# Calculated density of states near the Fermi level and work function for films that contain yttrium

For 13 films that contain yttrium, density of states near the Fermi level and work function were calculated with PBE in GPAW and are given in the table. These calculations used structures relaxed previously with PBEsol.

| crystal | crystal structure | film | DOS within 0.2 eV of the Fermi level (states/eV per atom) | work function (eV) |
|---|---|---|---|---|
| YHf(0001) | – | 11 Å, Hf at the surface | 2.15 | 3.92 |
| Y3CuAu(100) | – | 8 Å, Cu at the surface | 1.28 | 3.33 |
| Y3AgAu(100) | – | 8 Å, Ag at the surface | 1.23 | 3.46 |
| Y3Au2(100) | – | 8 Å, Au at the surface | 1.17 | 3.45 |
| Y3AuPt(100) | – | 8 Å, Pt at the surface | 1.07 | 3.35 |
| Y2AlRe2Sb(010) | Amm2 | 6.3 Å | 0.72 | 3.83 |
| YPt(010) | Pnma | 9.0 Å | 0.60 | 3.56 |
| Y2AlSi2Sn(010) | C2/m | 6.2 Å | 0.51 | 3.71 |
| YNi2B2C(100) | I4/mmm | 3.5 Å | 0.51 | 4.30 |
| CaYSi2(001) | – | 8 Å, Y at the surface | 0.46 | 3.26 |
| YB2C2(101) | P4/mbm | 7.3 Å | 0.25 | 3.44 |
| YSb(001) | rock salt | 18.3 Å | 0.12 | 4.17 |
| YP(001) | rock salt | 5.6 Å | 0.04 | 3.77 |

The data gave no sign of a clear link between work function and density of states near the Fermi level. Of the crystals listed, YNi2B2C(100) had the largest work function, 4.30 eV, and CaYSi2(001) the smallest work function, 3.26 eV.